# Films with (110) faces, with calculated surface energy, electron affinity and mean nearest-neighbour distance

Listed below are 14 films with (110) faces with their surface energy, electron affinity and mean nearest-neighbour distance, as calculated with PBEsol in the unnamed code.

| crystal | crystal structure | film | surface energy (J/m²) | electron affinity (eV) | mean nearest-neighbour distance (Å) |
|---|---|---|---|---|---|
| AlN(110) | zinc blende | 6.2 Å | 2.4 | 3.3 | 1.824 |
| GaAlN2(110) | P4/mmm | 16.6 Å | 1.2 | 3.6 | 2.054 |
| LaSO(110) | Cmce | 5.4 Å | 1.0 | 1.9 | 2.147 |
| GaAlP2(110) | I-42d | 9.6 Å | 0.9 | 4.6 | 2.339 |
| BeTe(110) | zinc blende | 9.9 Å | 0.5 | 3.8 | 2.389 |
| SnSiO4(110) | C222_1 | 15.4 Å | 0.5 | 5.7 | 1.689 |
| InCuSe2(110) | I-42d | 8.2 Å | 0.4 | 4.4 | 2.400 |
| Ba3ZnN2O(110) | P4/mmm | 8.6 Å | 0.4 | 2.0 | 2.249 |
| AgCl(110) | rock salt | 9.6 Å | 0.4 | 4.7 | 2.657 |
| KF(110) | rock salt | 3.8 Å | 0.4 | 0.9 | 2.456 |
| MgZnTe2(110) | I-42d | 20.0 Å | 0.3 | 3.5 | 2.651 |
| CdTe(110) | zinc blende | 11.5 Å | 0.3 | 3.9 | 2.774 |
| Pb2SeS(110) | P4mm | 15.3 Å | 0.3 | 3.8 | 2.833 |
| CsCl(110) | CsCl type | 11.5 Å | 0.2 | 1.0 | 3.469 |

No crystal in the table exceeded CsCl(110) in mean nearest-neighbour distance, which came to 3.469 Å, and none fell below SnSiO4(110), at 1.689 Å. The table showed a tendency for crystals of higher surface energy to have a smaller mean nearest-neighbour distance. An exception was LaSO(110): its surface energy of 1.0 J/m² was higher than the 0.5 J/m² of SnSiO4(110), yet its mean nearest-neighbour distance, 2.147 Å, was larger than that of SnSiO4(110), 1.689 Å.